Using HSE06 as implemented in VASP, the electron affinity, ionisation energy and minimum direct gap of 8 films with (100) faces that contain phosphorus were calculated. The results are shown below. Structural relaxation had been done earlier, with PBE.

| crystal | crystal structure | film | electron affinity (eV) | ionisation energy (eV) | minimum direct gap (eV) |
|---|---|---|---|---|---|
| Al5AsP4(100) | I-4 | 4.4 Å | 4.48 | 5.906 | 1.60 |
| Al5AsP3N(100) | – | 8 Å, N at the surface | 3.61 | 5.661 | 2.22 |
| Ga3Sb2P(100) | I-4m2 | 4.2 Å | 3.83 | 5.141 | 1.31 |
| Al2AsP(100) | P-4m2 | 6.0 Å | 4.96 | 5.928 | 1.15 |
| In3AsP2(100) | I-4m2 | 4.3 Å | 3.28 | 5.653 | 2.37 |
| In3SbP2(100) | Imm2 | 8.7 Å | 3.67 | 5.380 | 1.71 |
| Al4GaP5(100) | I-4m2 | 5.8 Å | 4.94 | 6.031 | 1.25 |
| Al2InAs2P(100) | Imm2 | 8.2 Å | 3.83 | 5.760 | 2.34 |

In general, the ionisation energy tends to be higher where the electron affinity is larger, though not in every case. Ga3Sb2P(100) goes against this trend. Its electron affinity is larger than that of Al5AsP3N(100), 3.83 eV against 3.61 eV. Yet its ionisation energy is lower, 5.141 eV against 5.661 eV. Al4GaP5(100) shows the highest ionisation energy in the table (6.031 eV), while the lowest belongs to Ga3Sb2P(100) (5.141 eV).